Crystals of two elements and their computed minimum direct gaps

I calculated the minimum direct gaps of 11 crystals of two elements with PBE+U, using Elk, and put the results in the table below. I took the crystal structures from an earlier relaxation with PBEsol and did not relax them again. The mean atomic mass isn't a calculated result. It follows directly from the formula.

\begin{tabular}{lrrr}
\hline
crystal & structure & minimum direct gap (eV) & mean atomic mass (u) \\
\hline
CuCl & wurtzite & 1.72 & 49.5 \\
CdS & zinc blende & 1.14 & 72.2 \\
MgS & zinc blende & 3.49 & 28.2 \\
LiCl & wurtzite & 5.98 & 21.2 \\
BeS & zinc blende & 5.62 & 20.5 \\
CuCl & rock salt & 3.44 & 49.5 \\
CuCl & zinc blende & 1.69 & 49.5 \\
AgCl & wurtzite & 1.20 & 71.7 \\
HfO2 & fluorite & 3.85 & 70.2 \\
ZrO2 & fluorite & 3.85 & 41.1 \\
ZnS & zinc blende & 2.62 & 48.7 \\
\hline
\end{tabular}

LiCl has the largest minimum direct gap in the table at 5.98 eV, and CdS has the smallest minimum direct gap at 1.14 eV. As a rough trend, the entries with a larger minimum direct gap have a lower mean atomic mass.

I'd point to HfO2 and ZnS as one exception. The minimum direct gap is 3.85 eV for HfO2 and 2.62 eV for ZnS, while the mean atomic mass is 70.2 u for HfO2 and 48.7 u for ZnS, so the mean atomic mass of HfO2 is higher despite its larger minimum direct gap. I find almost equal minimum direct gap values for MgS and CuCl (rock salt), 3.49 eV and 3.44 eV, but a clear gap in the mean atomic mass, 28.2 u against 49.5 u.